For 7 crystals that contain germanium, the table reports the band gaps as calculated with PBE0@PBE in GPAW 26.7.0. The calculations use crystal structures relaxed beforehand with another method, r2SCAN+D3(BJ). The formula of each crystal fixes its mean atomic mass, so this column is not a calculated result.

| crystal | structure | band gap (eV) | mean atomic mass (u) |
|---|---|---|---|
| ZrGeTe4 | Cmc2_1 | 1.3 | 112.4 |
| La2GeBr2 | R-3m | 1.3 | 102.1 |
| GeSnSe3S | P3m1 | 1.2 | 76.7 |
| GeSn3S8 | P2/m | 2.6 | 57.1 |
| GeP | C2/m | 1.6 | 51.8 |
| Al2Ge4O11 | P-1 | 5.0 | 30.6 |
| Ge2H2O3 | R-3 | 6.8 | 27.9 |

The mean atomic mass and the band gap mostly run in opposite directions: a higher mean atomic mass usually comes with a smaller band gap. ZrGeTe4 runs against this trend. Its mean atomic mass is higher than that of GeSnSe3S (112.4 u against 76.7 u), yet its band gap is larger (1.3 eV against 1.2 eV). The table places Ge2H2O3 at the top in band gap with 6.8 eV and GeSnSe3S at the bottom with 1.2 eV.